### Calculated Fermi velocity and density of states near the Fermi level of crystals of four elements

For this report I calculated the Fermi velocity and density of states near the Fermi level of 7 crystals of four elements, using PBEsol in FLEUR, and the results are gathered in the table below. Prior to the calculations reported here, each structure was relaxed with PBE. The mean atomic mass is fixed by the formula, so it is not one of the calculated results.

| crystal | structure | mean atomic mass (u) | mean Fermi velocity (×10⁵ m/s) | DOS within 0.2 eV of the Fermi level (states/eV per atom) |
|---|---|---|---|---|
| TaNbCN | Cm | 75.0 | 3.362 | 0.52 |
| ZnCoNiSn | P4mm | 75.4 | 4.243 | 0.56 |
| MnCoNiRu | Pmmm | 68.4 | 2.262 | 1.54 |
| YNbZnNi | Pm | 76.5 | 1.904 | 1.03 |
| ZrTiSiGe | Pmmm | 60.0 | 3.702 | 0.55 |
| InTlSeS | P4/mmm | 107.6 | 7.189 | 0.50 |
| MnFeCoPd | P4mm | 69.0 | 2.091 | 1.01 |

There is a general tendency for the Fermi velocity to be lower where the density of states near the Fermi level is higher. ZnCoNiSn and TaNbCN are a case where the tendency fails, since ZnCoNiSn has the higher density of states near the Fermi level (0.56 states/eV per atom compared with 0.52 states/eV per atom) but a Fermi velocity that is higher (4.243 ×10⁵ m/s compared with 3.362 ×10⁵ m/s). For the 3 crystals that contain nickel, the average density of states near the Fermi level comes to 1.04 states/eV per atom, against 0.65 states/eV per atom for the remaining crystals.